**Effective hole mass and effective electron mass of crystals that contain oxygen**

Using VASP with PBEsol, we calculated the effective hole mass and effective electron mass for 11 crystals that contain oxygen. The table shows what came out. The column with the mean atomic mass needs no calculation, since the formula fixes it.

```
crystal,structure,hole mass (mₑ),mean atomic mass (u),electron mass (mₑ)
Li2TaAsO6,R3,2.71,36.6,0.7
SrTiO3,I4/m,2.21,36.7,1.8
ScGa3O6,R-3,2.03,35.0,0.3
Sn2Pb4Bi2O13,Imm2,1.75,80.6,0.5
Mg3CdO4,Pm,1.19,31.2,0.3
Zr2GaTlO6,Amm2,0.98,55.3,0.4
LaYGa2O6,I-42m,0.85,46.3,0.8
Sc4CuAg3O8,R-3m,0.83,43.4,0.6
ZrAl2PbO6,I-42m,0.73,44.8,0.9
Zr2TiPb3O9,Pm,0.56,66.4,0.3
Li3AuH4O4,Cm,0.46,23.8,0.7
```

For these crystals, the effective hole mass and the mean atomic mass seem to vary independently of each other. Among the crystals that contain zirconium, 3 in all, the mean effective hole mass is 0.76 mₑ, while the remaining crystals average 1.50 mₑ. The effective hole mass spans from 0.46 mₑ for Li3AuH4O4 to 2.71 mₑ for Li2TaAsO6.

A calculation of this type does not establish that a crystal can be made, and some of the crystals considered here exist only on paper.